**Table of volume per atom, band gap and formation energy for crystals that contain oxygen**

This entry recorded the volume per atom, band gap and formation energy of 19 crystals that contain oxygen. All values were calculated at the rVV10 level with VASP 6.6.1.

```
crystal            structure  volume per atom (Å³)  band gap (eV)  formation energy (eV/atom)
PaBr3O                  C2/m                  29.2           1.66                      −2.390
Pb2SeO                 P-4m2                  25.1           0.00                      −0.455
Pb2SO                  P-4m2                  23.7           0.19                      −0.635
SnPbO2                  P4mm                  19.6           0.76                      −1.378
SnPbO2                Cmc2_1                  18.8           1.41                      −1.314
InCuO                   Pma2                  18.4           0.00                      −0.602
SeO2                    Aea2                  15.9           1.14                      −0.672
ZnSnO2                P4/nmm                  15.7           1.28                      −1.329
CuSnO2                    Cm                  15.4           0.00                      −0.958
ZnGe2SnO5               P3m1                  15.0           0.00                      −1.284
HfPtPbO4                I4mm                  14.7           0.56                      −1.624
SrMoGeO6                P312                  13.8           1.76                      −2.309
CaMoGeO6                P312                  12.7           1.74                      −2.302
Re3WO12                 Pmm2                  12.6           0.00                      −1.763
PbTiO3      cubic perovskite                  12.6           1.61                      −2.536
SiGeSn2O8              I-4m2                  11.6           1.12                      −1.914
ScAlGaInO6                R3                  11.0           2.71                      −2.633
Ti2SiGeO8              I-4m2                  10.5           2.55                      −2.660
NiO                rock salt                   9.5           0.00                      −0.735
```

Crystals with a larger band gap tended to have a lower formation energy. Not every crystal followed this tendency. SeO2, with a band gap of 1.14 eV, had a larger band gap than Re3WO12 (0.00 eV), yet its formation energy of −0.672 eV/atom was higher than the −1.763 eV/atom of Re3WO12. For the 5 crystals that contain germanium, the mean formation energy came to −2.094 eV/atom. The remaining crystals averaged −1.359 eV/atom.